**Crystals that contain scandium: calculated volume per atom, formation energy and band gap**

For 10 crystals that contain scandium, the volume per atom, formation energy and band gap were calculated with r2SCAN+rVV10. The program used was the unnamed code. The table below shows the results. Only the mean atomic mass does not come from the calculations. It is computed from the formula.

| crystal | structure | volume per atom (Å³) | formation energy (eV/atom) | band gap (eV) | mean atomic mass (u) |
|---|---|---|---|---|---|
| Sc4AlN5 | Immm | 10.8 | -2.05 | 0.6 | 28 |
| ScN | zinc blende | 14.4 | -1.90 | 2.8 | 29 |
| ScAl3Ga4O12 | P1 | 10.3 | -2.79 | 3.9 | 30 |
| YSc3O6 | R3 | 12.2 | -3.89 | 4.9 | 32 |
| ScZn3C2 | P6/mmm | 12.0 | 0.62 | 0.0 | 44 |
| YSc2In2N5 | Imm2 | 12.5 | -1.27 | 1.4 | 48 |
| ScRu2BiO6 | R3 | 11.8 | -1.70 | 0.0 | 55 |
| Sc4In2Sb3N3 | P3m1 | 21.4 | -0.72 | 0.0 | 68 |
| ScPbAsBr2 | P-6m2 | 38.2 | -0.82 | 1.3 | 97 |
| ScGa3GeTe7 | P3m1 | 27.7 | -0.43 | 0.0 | 102 |

The volume per atom is largest for ScPbAsBr2, at 38.2 Å³, and smallest for ScAl3Ga4O12, at 10.3 Å³. When the crystals are compared by volume per atom, those with a larger volume per atom mostly also have a higher mean atomic mass. The tendency does not hold for ScN and ScRu2BiO6. For ScN, the volume per atom is 14.4 Å³ and the mean atomic mass is 29 u. For ScRu2BiO6, they are 11.8 Å³ and 55 u. So ScN has the larger volume per atom but the lower mean atomic mass. If we take the 3 crystals that contain oxygen, their average volume per atom is 11.4 Å³. The remaining crystals average 19.6 Å³.

This type of calculation does not establish that all of these crystals can be made, and some of them have never existed outside calculations.